The table lists the densities of states near the Fermi level of 7 crystals that contain nitrogen, calculated with WC in GPAW 26.7.0. Relaxation of the structures was done first, with r2SCAN. The mean atomic mass is not a calculated result. It follows from the formula.

| crystal | structure | mean atomic mass (u) | DOS within 0.2 eV of the Fermi level (states/eV per atom) |
|---|---|---|---|
| Hf3TiCN3 | P4mm | 79.67 | 0.32 |
| Nb2WCN2 | Pm | 68.28 | 0.19 |
| HfNb4N5 | C2/m | 62.01 | 0.37 |
| AlGa3Bi3N | Pmm2 | 109.64 | 0.46 |
| Ba2VBiN4 | P4mm | 73.83 | 0.16 |
| HfTa2N3 | P-3m1 | 97.07 | 0.37 |
| HfTi5C2N2 | C2 | 46.99 | 0.77 |

Mean atomic mass does not follow density of states near the Fermi level in any clear way across these crystals. Density of states near the Fermi level ranges from 0.16 states/eV per atom for Ba2VBiN4 to 0.77 states/eV per atom for HfTi5C2N2. Some of these crystals exist only on paper. Calculations of this kind cannot tell which ones can be made.